### Computed volume per atom and Young's modulus for crystals of four elements

What follows are the calculated volume per atom and Young's modulus of 12 crystals of four elements. The method was PBEsol, and the program was VASP 6.6.1.

| crystal | structure | volume per atom (Å³) | Young's modulus (GPa) |
|---|---|---|---|
| GaB2PN2 | I-4m2 | 9.540 | 393.2 |
| AlInHgSe4 | I-4 | 27.142 | 42.0 |
| SrCaRu4P4 | Cmmm | 16.518 | 177.3 |
| LiTiAlPd | F-43m | 14.118 | 192.0 |
| YTaGe2O8 | I-4 | 10.515 | 225.6 |
| Ba2YBiO6 | Fm-3m | 15.714 | 182.9 |
| Zn3SnSe2S2 | Cmm2 | 22.586 | 48.4 |
| ScAlIn2N4 | Cmmm | 11.267 | 294.4 |
| Y2AlGaO6 | P-6m2 | 11.979 | 208.7 |
| Zr2CdHgS6 | R32 | 22.060 | 71.3 |
| Nb4Fe3RuSb4 | P-43m | 17.567 | 212.6 |
| LuYNi2Sb2 | P-4m2 | 20.140 | 161.0 |

AlInHgSe4 has the largest volume per atom in the table. The smallest belongs to GaB2PN2. The Young's modulus and the volume per atom mostly pull in opposite directions. A higher Young's modulus usually comes with a smaller volume per atom.

Compare Nb4Fe3RuSb4 with LiTiAlPd. The Young's modulus is 212.6 GPa for Nb4Fe3RuSb4 and 192.0 GPa for LiTiAlPd. The volume per atom is 17.567 Å³ for Nb4Fe3RuSb4 and 14.118 Å³ for LiTiAlPd. So Nb4Fe3RuSb4 has the higher Young's modulus but the larger volume per atom. The mean volume per atom comes to 12.736 Å³ for the 3 crystals that contain oxygen. It comes to 17.882 Å³ for all the others.